For 18 crystals of space group Amm2 that contain nitrogen, the minimum direct gap, volume per atom and formation energy were calculated at the PBE+D3(BJ) level in VASP. The results are tabulated below.

\begin{tabular}{lrrr}
\hline
crystal & minimum direct gap (eV) & volume per atom (Å³) & formation energy (eV/atom) \\
\hline
AlB7N8 & 2.821 & 9.575 & -1.105 \\
ScB7N8 & 1.715 & 9.591 & -0.966 \\
InB7N8 & 0.744 & 10.045 & -0.766 \\
ScAl2B3N6 & 1.859 & 9.278 & -0.751 \\
AlB2N3 & 2.650 & 10.881 & -0.708 \\
GaAlN2 & 1.627 & 12.492 & -0.588 \\
ScAl2BN4 & 0.691 & 13.388 & -0.536 \\
Al2GaBN4 & 1.983 & 13.236 & -0.497 \\
Al2InB3N6 & 1.635 & 10.396 & -0.428 \\
AlB5P2N4 & 0.792 & 11.835 & -0.384 \\
Al2B4PN5 & 0.987 & 12.636 & -0.339 \\
B3PN2 & 0.820 & 11.046 & -0.275 \\
Al2B4AsN5 & 0.832 & 12.807 & -0.274 \\
Al2B4P3N3 & 1.329 & 13.342 & -0.273 \\
InAlN2 & 0.180 & 13.777 & -0.236 \\
Al2B4SbN5 & 0.625 & 13.203 & -0.123 \\
Al2InBN4 & 0.170 & 14.172 & -0.116 \\
In2B4P3N3 & 0.552 & 15.125 & 0.148 \\
\hline
\end{tabular}

The upper end of the minimum direct gap range was 2.821 eV, for AlB7N8. The lower end was 0.170 eV, for Al2InBN4. A larger minimum direct gap mostly went together with a lower formation energy. The trend did not hold for Al2InB3N6 compared with InB7N8. Although Al2InB3N6 had the larger minimum direct gap (1.635 eV versus 0.744 eV), its formation energy (-0.428 eV/atom) was higher than that of InB7N8 (-0.766 eV/atom). For Al2B4PN5 0.987 eV, Al2B4AsN5 0.832 eV, Al2B4SbN5 0.625 eV, with one element moving down its group, each step gave a lower minimum direct gap.